**Worked example: surface energy and mean nearest-neighbour distance of films that contain phosphorus**

We start with a table of 10 films that contain phosphorus. Its columns show the surface energy and mean nearest-neighbour distance, each calculated with the unnamed plane-wave code at the HSE06 level.

```json
[
  {"crystal": "ZnAlPS(11-20)", "crystal structure": "R3m", "film": "9.6 Å", "surface energy (J/m²)": 0.73, "mean nearest-neighbour distance (Å)": 2.300},
  {"crystal": "Ag3PSe4(100)", "crystal structure": "Pmn2_1", "film": "11.8 Å", "surface energy (J/m²)": 0.19, "mean nearest-neighbour distance (Å)": 2.363},
  {"crystal": "Ba4P2O(110)", "crystal structure": "Cmce", "film": "9.7 Å", "surface energy (J/m²)": 0.56, "mean nearest-neighbour distance (Å)": 2.783},
  {"crystal": "Ca2PN3(001)", "crystal structure": "Cmce", "film": "5.6 Å", "surface energy (J/m²)": 1.20, "mean nearest-neighbour distance (Å)": 1.855},
  {"crystal": "IrGeP(100)", "crystal structure": "Pmn2_1", "film": "10.1 Å", "surface energy (J/m²)": 1.88, "mean nearest-neighbour distance (Å)": 2.335},
  {"crystal": "BaAgP(11-20)", "crystal structure": "P6_3/mmc", "film": "8.9 Å", "surface energy (J/m²)": 0.75, "mean nearest-neighbour distance (Å)": 2.729},
  {"crystal": "Sr2ZnAsP(110)", "crystal structure": "Cmc2_1", "film": "8.2 Å", "surface energy (J/m²)": 0.84, "mean nearest-neighbour distance (Å)": 2.594},
  {"crystal": "InHgPSe(11-20)", "crystal structure": "R3m", "film": "10.5 Å", "surface energy (J/m²)": 0.39, "mean nearest-neighbour distance (Å)": 2.528},
  {"crystal": "ZnP2(100)", "crystal structure": "Pna2_1", "film": "9.2 Å", "surface energy (J/m²)": 0.53, "mean nearest-neighbour distance (Å)": 2.232},
  {"crystal": "CdSiP2(110)", "crystal structure": "I-42d", "film": "18.0 Å", "surface energy (J/m²)": 0.78, "mean nearest-neighbour distance (Å)": 2.312}
]
```

Of the crystals in the table, IrGeP(100) has the highest surface energy, at 1.88 J/m², and Ag3PSe4(100) has the lowest, at 0.19 J/m². If you compare the mean nearest-neighbour distance with the surface energy, you will not find any clear pattern here. Although Ag3PSe4(100) and IrGeP(100) are almost level in mean nearest-neighbour distance (2.363 Å against 2.335 Å), the surface energy of Ag3PSe4(100) is 0.19 J/m² and that of IrGeP(100) is 1.88 J/m².